The following table gathers 9 crystals of two elements, together with their minimum direct gaps as calculated at the PBEsol0 level in VASP. The crystal structures used here had been relaxed beforehand with r2SCAN. The column with the mean atomic mass is derived from the formula and does not come from the calculations.

\begin{tabular}{lrrr}
\hline
crystal & structure & minimum direct gap (eV) & mean atomic mass (u) \\
\hline
CdO & P4\_2/mnm & 1.69 & 64 \\
BaO & P4\_2/mnm & 3.78 & 77 \\
NaBr & rock salt & 5.99 & 51 \\
HfO2 & fluorite & 6.13 & 70 \\
ZrO2 & Pca2\_1 & 6.36 & 41 \\
ZrO2 & P4\_2/nmc & 6.49 & 41 \\
NaCl & rock salt & 7.16 & 29 \\
SiO2 & P3\_221 & 8.75 & 20 \\
NaF & rock salt & 9.32 & 21 \\
\hline
\end{tabular}

As for the minimum direct gap, the two ends of the range are marked by NaF with 9.32 eV and by CdO with 1.69 eV. As a rule, though not without exceptions, the crystals whose mean atomic mass is higher are those whose minimum direct gap is smaller. Contrary to this tendency, BaO has a higher mean atomic mass than CdO (77 u against 64 u), while its minimum direct gap is larger (3.78 eV against 1.69 eV). The series NaF 9.32 eV, NaCl 7.16 eV, NaBr 5.99 eV shows what happens when one element moves down its group: the minimum direct gap falls with every step.